For 9 crystals that contain tin, the table gives the density, mean nearest-neighbour distance and density of states near the Fermi level that LDA calculations in GPAW yield.

| crystal | density (g/cm³) | mean nearest-neighbour distance (Å) | DOS within 0.2 eV of the Fermi level (states/eV per atom) |
|---|---|---|---|
| Ge3Sn5 (P-43m) | 5.8 | 2.65 | 0.06 |
| HfRu2Sn (Heusler) | 13.2 | 2.74 | 0.12 |
| Si2GeSn (Pmma) | 4.4 | 2.44 | 0.12 |
| TiRu2Sn (Heusler) | 10.4 | 2.67 | 0.13 |
| Ge6SnPb (P3m1) | 6.2 | 2.51 | 0.13 |
| Cu3Ag3Sn2 (Pmm2) | 10.0 | 2.70 | 0.25 |
| Cu5AgSn2 (Pm) | 9.8 | 2.60 | 0.26 |
| Ni3Sn2Sb2 (Cm) | 9.1 | 2.53 | 0.40 |
| CuSnO2 (I4mm) | 6.0 | 2.02 | 0.53 |

Of all entries, HfRu2Sn has the largest mean nearest-neighbour distance, at 2.74 Å, and CuSnO2 the smallest mean nearest-neighbour distance, at 2.02 Å. Crystals with a higher density mostly have a larger mean nearest-neighbour distance as well. The tendency does not hold for Ge6SnPb and Ge3Sn5. Although Ge6SnPb has a higher density (6.2 g/cm³ against 5.8 g/cm³), its mean nearest-neighbour distance is smaller than that of Ge3Sn5 (2.51 Å against 2.65 Å). Volumes from LDA usually come out slightly smaller than measured ones, which makes the densities slightly too high.